Calculations with HSE06 in VASP gave the minimum direct gaps of the 14 crystals that contain zirconium in this table. The geometries come from an earlier relaxation with another method, PBEsol. The formula alone fixes the mean atomic mass, so it is not a result of the calculations.

| crystal | structure | minimum direct gap (eV) | mean atomic mass (u) |
|---|---|---|---|
| ZrTiS4 | P2_1/m | 1.34 | 44.56 |
| ZrSnO4 | I-4m2 | 5.23 | 45.66 |
| BaLa2ZrO6 | P2_1/c | 3.82 | 60.24 |
| Ba2ZrPbO6 | P4/mmm | 2.17 | 66.91 |
| BaSrZr2O6 | R3m | 4.89 | 50.34 |
| SrZrO3 | Imma | 5.36 | 45.37 |
| SrZrTiPbO6 | Pmm2 | 4.38 | 52.99 |
| BaSrZrTiO6 | F-43m | 3.93 | 46.00 |
| Zr3HfO8 | Pm | 6.07 | 48.35 |
| ZrGeO4 | P4/nbm | 5.47 | 37.98 |
| Na2ZrMoO6 | R3 | 3.33 | 32.91 |
| ZrS2 | P4_2/nmc | 1.71 | 51.78 |
| Sr2ZrTiO6 | P4/mcc | 4.16 | 41.03 |
| ZrHfO4 | I-4m2 | 5.99 | 55.62 |

The minimum direct gap ranges from 1.34 eV for ZrTiS4 to 6.07 eV for Zr3HfO8. In this table, minimum direct gap and mean atomic mass show no clear relation.